### Data for crystals of space group Cm: band gap and shear modulus

The table below lists the band gap and shear modulus of 9 crystals of space group Cm, as I calculated them with PBEsol in the unnamed plane-wave code.

```
crystal	band gap (eV)	shear modulus (GPa)
Ga3InO6	1.6	51.7
Al3Ga5As4P4	1.2	45.5
Mg2Cd2TeS3	1.0	16.1
Mg2CdHg3S6	0.5	16.5
Si9GeSn2	0.2	50.8
WMoSiGe3	0.0	159.4
Si3SnC2	0.0	75.5
Ti4Al3Si5	0.0	100.2
Zr4Si7Ge	0.0	99.2
```

Averaged over the 5 crystals that contain silicon, the band gap is 0.0 eV. For the rest it is 1.1 eV. In most pairs of crystals, the one with the larger band gap has the lower shear modulus. I note Ga3InO6 and Mg2CdHg3S6 as one departure from the rule. The band gap of Ga3InO6 (1.6 eV) is larger than that of Mg2CdHg3S6 (0.5 eV), and still its shear modulus, 51.7 GPa, is higher than 16.5 GPa.

The band gaps here come from PBEsol, which usually gives smaller values than measurements do. Not all of the crystals here are known to be makeable, and calculations of this kind do not decide it. Some exist only on paper.